**Defect formation energy and gap between filled and empty levels computed for sulfur vacancies**

The table below lists the defect formation energy and gap between filled and empty levels of 10 sulfur vacancies, all calculated with PBE+D3(BJ) in GPAW.

| crystal | crystal structure | defect | defect formation energy (eV) | gap between filled and empty levels (eV) |
|---|---|---|---|---|
| Mo4Te3SeS4 | P3m1 | S vacancy (site 2 of 4), cell of 35 atoms | 3.66 | 0.000 |
| W3Se2S4 | P3m1 | S vacancy (site 1 of 4), cell of 35 atoms | 3.60 | 0.292 |
| W3MoS8 | P-6m2 | S vacancy (site 4 of 4), cell of 47 atoms | 3.49 | 0.397 |
| W2Mo2SeS7 | Pm | S vacancy (site 3 of 7), cell of 23 atoms | 3.45 | 0.071 |
| WMo3Se4S4 | P3m1 | S vacancy (site 3 of 4), cell of 35 atoms | 3.43 | 0.040 |
| WMoSeS3 | P3m1 | S vacancy (site 4 of 6), cell of 35 atoms | 3.34 | 0.161 |
| SnS2 | P6_3mc | S vacancy (site 1 of 2), cell of 23 atoms | 1.92 | 0.461 |
| HfSn3S8 | Cm | S vacancy (site 2 of 8), cell of 23 atoms | 1.86 | 0.758 |
| HfTiSn2S8 | P3m1 | S vacancy (site 4 of 8), cell of 35 atoms | 1.80 | 0.343 |
| NbS2Cl2 | C2/m | S vacancy (site 1 of 2), cell of 29 atoms | 0.83 | 1.208 |

There is a tendency for a higher defect formation energy to go with a smaller gap between filled and empty levels. It is a tendency, not a strict rule. The tendency does not hold for the S vacancy in W3Se2S4 and the S vacancy in WMo3Se4S4. Although the S vacancy in W3Se2S4 has a higher defect formation energy (3.60 eV against 3.43 eV), its gap between filled and empty levels (0.292 eV) is larger than that of the S vacancy in WMo3Se4S4 (0.040 eV).

The 5 crystals that contain selenium have a mean defect formation energy of 3.50 eV, the others one of 1.98 eV. The defect formation energy is highest for the S vacancy in Mo4Te3SeS4 (3.66 eV) and lowest for the S vacancy in NbS2Cl2 (0.83 eV).